We compute the formation energy, entropy at 298 K and Grüneisen parameter of 10 crystals that contain indium with PET-OMAD-S, using UPET, and collect the results in the table.

| crystal | structure | formation energy (eV/atom) | entropy at 298 K (J/(K·mol of atoms)) | Grüneisen parameter at 300 K |
|---|---|---|---|---|
| AlGaInSb3 | Imm2 | -0.10 | 39 | 0.4 |
| In2AsP | I-42d | -0.20 | 36 | 0.5 |
| ScInN2 | P4/mmm | -0.90 | 21 | 2.0 |
| ScAlIn2N4 | R-3m | -0.69 | 19 | 2.0 |
| Ga3InSb4 | P-4m2 | -0.10 | 41 | 0.7 |
| LiIn2AgTe4 | I-4 | -0.40 | 44 | 1.0 |
| In3BSb4 | P-43m | 0.15 | 39 | 0.8 |
| Ga2InP3 | Imm2 | -0.32 | 29 | 0.7 |
| Na3ScIn2S6 | C2/m | -1.19 | 32 | 1.5 |
| AlIn3P4 | P-43m | -0.29 | 30 | 0.5 |

Where the formation energy is higher, the Grüneisen parameter is usually smaller. One exception involves In3BSb4 and AlIn3P4. The formation energy of In3BSb4 is higher (0.15 eV/atom against -0.29 eV/atom), but its Grüneisen parameter is larger (0.8 against 0.5).